## Formation energy and mean nearest-neighbour distance across a set of crystals of space group C2/m

Using VASP 6.6.1 with r2SCAN+D3(BJ), the formation energy and mean nearest-neighbour distance were calculated for 12 crystals of space group C2/m, and the results are collected in the table below. The mean atomic mass does not come from the calculations, since it is fixed by the chemical formula.

| crystal | formation energy (eV/atom) | mean atomic mass (u) | mean nearest-neighbour distance (Å) |
|---|---|---|---|
| PdBi2 | −0.2059 | 174.79 | 2.846 |
| InSbSe3 | −0.4642 | 94.70 | 2.752 |
| TiSn2Se6 | −0.6776 | 84.35 | 2.635 |
| SnSeS | −0.5024 | 76.58 | 2.614 |
| In4Se3S | −0.6811 | 91.03 | 2.600 |
| Sn3Se2S4 | −0.5279 | 71.37 | 2.594 |
| Ga2In4Se9 | −0.6221 | 87.30 | 2.524 |
| IrBr3 | −0.5997 | 107.98 | 2.495 |
| Zr2PtSnS8 | −1.1181 | 62.73 | 2.469 |
| Nb2PdS6 | −1.0298 | 53.84 | 2.397 |
| ReMoS4 | −0.7371 | 68.40 | 2.381 |
| AlB3P4 | −0.0255 | 22.91 | 1.916 |

As a rough trend, the mean atomic mass is higher for crystals whose mean nearest-neighbour distance is larger. An exception is TiSn2Se6: its mean nearest-neighbour distance is larger than that of IrBr3 (2.635 Å against 2.495 Å), yet its mean atomic mass is lower (84.35 u against 107.98 u). The largest mean nearest-neighbour distance is found for PdBi2 and the smallest for AlB3P4, with values of 2.846 Å and 1.916 Å.